Results for crystals that contain tellurium: band gap, Young's modulus, bulk modulus and formation energy

The values of band gap, Young's modulus, bulk modulus and formation energy shown here for 21 crystals that contain tellurium were obtained from calculations with r2SCAN, run in the unnamed code. It should be kept in mind that these calculations say nothing about whether each crystal can actually be made. Some of them are known only on paper.

```
crystal      structure  band gap (eV)  Young's modulus (GPa)  bulk modulus (GPa)  formation energy (eV/atom)
Zr3TeS2            R32           0.00                    179                 122                      -1.473
In2HgTe4         I-42m           0.87                     36                  27                      -0.408
ZnBe3Te2S2         R3m           2.07                    109                  70                      -0.714
Zr3Te2S            R32           0.00                    159                 109                      -1.209
FeTe2             Pnnm           0.43                    189                  98                      -0.066
MnGaInTe4          I-4           0.93                     40                  29                      -0.494
NaLiTe          P4/nmm           2.94                     39                  25                      -1.175
Al3CuP2Te2       P-4m2           0.84                     93                  72                      -0.549
Ga2HgTe4         I-42m           0.78                     42                  32                      -0.359
La3TeS2         I4/mmm           0.00                     90                  71                      -2.157
MgZn2Te3          P3m1           1.88                     52                  45                      -0.712
MgTe         NiAs type           1.40                     62                  50                      -1.003
BeTeO4             I-4           3.51                     45                  24                      -1.480
Th4As3PTe4       I-42m           0.00                     97                  78                      -1.358
Zn5CdTe5S         P3m1           0.67                     57                  50                      -0.572
Pt4GeTe5          R-3m           0.00                    115                 105                      -0.162
FeTeSe          Pmn2_1           0.61                    205                 108                      -0.158
MgAg2SnTe3S         Cc           0.39                     36                  41                      -0.443
Cd3HgTe4         P-43m           0.69                     38                  40                      -0.472
Mg6TeSe5          P3m1           2.26                     44                  47                      -1.389
FeTeS           Pmn2_1           0.74                    221                 116                      -0.209
```

Among these crystals, Zr3TeS2 has the highest bulk modulus, 122 GPa, and BeTeO4 has the lowest, 24 GPa. As a rule, though not without exceptions, the bulk modulus is higher for crystals whose Young's modulus is higher. The tendency does not hold for BeTeO4 and MgAg2SnTe3S. Although the Young's modulus of BeTeO4 is higher (45 GPa compared with 36 GPa), its bulk modulus of 24 GPa is lower than the 41 GPa of MgAg2SnTe3S. The mean bulk modulus is 107 GPa for the 3 crystals that contain iron and 58 GPa for all other entries.